Worked example: change in volume per atom, substitution energy and distance to the site's neighbours for point defects in crystals that contain niobium

We consider 8 point defects in crystals that contain niobium. For each of them, change in volume per atom, substitution energy and distance to the site's neighbours were calculated with LDA, using the unnamed plane-wave code.

| crystal | crystal structure | defect | change in volume (%) | substitution energy (eV) | mean distance to neighbours (Å) |
|---|---|---|---|---|---|
| Nb2VWO8 | P2/m | Se-doped, cell of 24 atoms | 5.1 | 6.2 | 2.405 |
| LaYNb2O8 | C2 | Ti-doped, cell of 24 atoms | -0.9 | 1.7 | 1.856 |
| TiTaNbC3 | P3m1 | Mo-doped, cell of 24 atoms | -0.7 | 1.5 | 2.182 |
| Cs2Nb2I3Br3 | Amm2 | Se-doped, cell of 30 atoms | -1.9 | 0.5 | 2.587 |
| Ta2NbN3 | R32 | V-doped, cell of 24 atoms | -1.6 | 0.3 | 2.169 |
| TaNbC2 | P-6m2 | W-doped, cell of 36 atoms | -0.6 | 0.0 | 2.202 |
| TaNb2C3 | Immm | Zr-doped, +2% biaxial strain in the (001) plane, cell of 30 atoms | 0.5 | -0.7 | 2.275 |
| Ti2NbVO8 | Cm | Zr-doped, cell of 36 atoms | 2.1 | -0.8 | 2.079 |

The highest substitution energy in the table belongs to Se-doped Nb2VWO8, at 6.2 eV. The lowest belongs to Zr-doped Ti2NbVO8, at -0.8 eV. We look for a trend between the change in volume per atom and the substitution energy. This table shows none. We now average the substitution energy over two groups. For the 3 crystals that contain oxygen, the mean is 2.4 eV. For all others it is 0.3 eV. Every defect in this exercise is neutral. The defect energies are taken relative to the pure elements.